Films that contain zirconium, calculated mean nearest-neighbour distance and work function

For 6 films that contain zirconium, mean nearest-neighbour distance and work function were calculated with RPBE, using SIESTA 5.4.2.

```
crystal,crystal structure,film,mean nearest-neighbour distance (Å),work function (eV)
ZrTiC2(001),–,"9 Å, Ti at the surface",2.19,4.35
ZrNbC2(001),–,"9 Å, Nb at the surface",2.20,3.62
ZrN(001),rock salt,6.9 Å,2.25,1.91
ZrHfC2(001),–,"9 Å, Hf at the surface",2.30,3.72
ZrC(001),–,"9 Å, Zr at the surface",2.31,3.53
ZrNiGe2(100),Pmn2_1,5.9 Å,2.58,3.96
```

ZrTiC2(001) has the largest work function in the table, 4.35 eV, and ZrN(001) the smallest, 1.91 eV. The mean nearest-neighbour distance does not follow the work function in any clear way here.